### Values of shear modulus and longitudinal speed of sound calculated for crystals of space group P2/m

For 12 crystals of space group P2/m, the shear modulus and longitudinal speed of sound were calculated with SevenNet-0. The calculations were performed with SevenNet, and the results are collected in the table.

| crystal | shear modulus (GPa) | longitudinal speed of sound (km/s) |
|---|---|---|
| CoNi2Pt | 68 | 5.1 |
| TaNb3Se8 | 36 | 3.8 |
| HfTiTa2N4 | 85 | 5.8 |
| HfTiTaNbN4 | 84 | 6.0 |
| In6CoCu2Au3 | 15 | 3.2 |
| TaNbW2 | 43 | 4.5 |
| TaW3 | 46 | 4.3 |
| EuScMn4P4 | 50 | 5.3 |
| NaLiSc2F8 | 16 | 5.1 |
| ScInO3 | 33 | 5.6 |
| Hf2TiVO8 | 86 | 6.9 |
| TaNb3S8 | 23 | 4.0 |

In general, a higher shear modulus is accompanied by a higher longitudinal speed of sound. An exception to this trend is TaNb3Se8: its shear modulus is higher than that of NaLiSc2F8 (36 GPa vs 16 GPa), yet its longitudinal speed of sound is lower (3.8 km/s vs 5.1 km/s). The highest longitudinal speed of sound in the table is found for Hf2TiVO8, at 6.9 km/s, and the lowest for In6CoCu2Au3, at 3.2 km/s.